The table below lists the transverse speed of sound and Young's modulus of 13 crystals of four elements, as calculated with PET-OMat-S+D3(BJ) in UPET.

```
crystal             transverse speed of sound (km/s)  Young's modulus (GPa)
Cs2V2I3Br3 (P-3m1)                              1.16                     17
Cd4Te2SeS (Pmm2)                                1.55                     36
ScCd2CuS4 (I-42m)                               1.76                     37
AlInBiP (R3m)                                   2.14                     65
Zn3HgSeS3 (R3m)                                 2.16                     68
ZnAlCuSe3 (Cm)                                  2.32                     71
AlIn2As2P (I-4m2)                               2.51                     78
Al2GaAsP2 (I-4m2)                               3.63                    114
ZrHf3Si4S4 (I4mm)                               3.73                    248
Sc2Ga3InN6 (P3m1)                               4.28                    297
AlInBN3 (P2_1)                                  4.87                    322
ScAl2Ga2N5 (P-1)                                5.18                    360
AlGaB2N4 (Cm)                                   6.10                    401
```

With 6.10 km/s, AlGaB2N4 shows the highest transverse speed of sound of the set, while Cs2V2I3Br3, with 1.16 km/s, shows the lowest. If the entries are arranged by Young's modulus, they are at the same time arranged by transverse speed of sound, with no crystal out of place. A mean transverse speed of sound of 5.11 km/s is found for the 4 entries that contain nitrogen, compared with 2.33 km/s for the rest of the table.